Elastic constant C33 and birefringence were calculated for 6 crystals that contain tantalum with r2SCAN in the unnamed plane-wave code and are collected below.

<table>
<tr><th>crystal</th><th>C33 (GPa)</th><th>birefringence, extraordinary less ordinary index</th></tr>
<tr><td>Rb2KTa3O9 (P3m1)</td><td>276.0</td><td>−0.03</td></tr>
<tr><td>Li2TaNbO6 (R3)</td><td>262.3</td><td>−0.02</td></tr>
<tr><td>Rb2KTaNb2O9 (P3m1)</td><td>230.9</td><td>−0.09</td></tr>
<tr><td>LiTaO3 (R3c)</td><td>285.3</td><td>0.01</td></tr>
<tr><td>Li2TaNbO6 (R-3)</td><td>301.0</td><td>0.09</td></tr>
<tr><td>Rb2KTa2NbO9 (P3m1)</td><td>252.8</td><td>−0.06</td></tr>
</table>

Li2TaNbO6 (R-3) has the highest elastic constant C33 in the table, 301.0 GPa. Rb2KTaNb2O9 has the lowest, 230.9 GPa. In most rows a higher elastic constant C33 goes with a higher birefringence. Rb2KTa3O9 vs Li2TaNbO6 (R3): the elastic constant C33 of Rb2KTa3O9 is higher (276.0 GPa vs 262.3 GPa), its birefringence lower (-0.03 vs -0.02). Contrary to the trend.